### Worked example: band gap and effective hole mass of crystals that contain tellurium

Here the band gap and effective hole mass of 10 crystals that contain tellurium are shown. Each value was calculated in GPAW, with r2SCAN as the method. Before these calculations, the crystal structures had been relaxed with PBEsol.

\begin{tabular}{lrr}
\hline
crystal & band gap (eV) & hole mass (mₑ) \\
\hline
Cs2TeI3Cl3 (R3m) & 2.1 & 1.5 \\
Cs2TeBr5Cl (I4mm) & 2.2 & 1.4 \\
SnTeO4 (Cmmm) & 0.8 & 0.6 \\
CsYTe2 (R-3m) & 1.5 & 0.4 \\
CuTeCN (R3m) & 1.5 & 0.3 \\
MgZn2TeS2 (P3m1) & 1.0 & 0.3 \\
Zn2TeS (P3m1) & 0.8 & 0.3 \\
GaCd2AgTe4 (I-42m) & 1.0 & 0.2 \\
ZnCdHg2Te4 (I-42m) & 0.5 & 0.1 \\
HgCdTe2 (P3m1) & 0.3 & 0.1 \\
\hline
\end{tabular}

In general, the band gap tends to be larger where the effective hole mass is larger. This is a tendency, not a strict rule. The trend does not hold everywhere. Compared with CuTeCN, SnTeO4 has a larger effective hole mass (0.6 mₑ against 0.3 mₑ), but its band gap is smaller (0.8 eV against 1.5 eV).